For 7 crystals of the CsCl type we calculated the density, Fermi velocity, mean nearest-neighbour distance and formation energy with MS2 in VASP, and the results are in the table below.

```
crystal,density (g/cm³),mean Fermi velocity (×10⁵ m/s),mean nearest-neighbour distance (Å),formation energy (eV/atom)
MnAl,5.4,3.4,2.53,-0.2546
MnZn,7.8,3.6,2.55,0.0066
AlRu,8.0,5.6,2.58,-0.6590
FePd,9.8,3.6,2.61,-0.0004
AgRu,11.6,3.7,2.69,0.9302
MnHg,12.0,7.2,2.85,0.0959
WSi,12.7,4.7,2.62,0.2503
```

MnHg comes out with the largest mean nearest-neighbour distance, at 2.85 Å, while MnAl has the smallest mean nearest-neighbour distance, at 2.53 Å. There is a rough trend that the mean nearest-neighbour distance is larger where the density is higher. WSi and AgRu go the other way. Although the density of WSi (12.7 g/cm³) is higher than that of AgRu (11.6 g/cm³), the mean nearest-neighbour distance of WSi (2.62 Å) is smaller than that of AgRu (2.69 Å).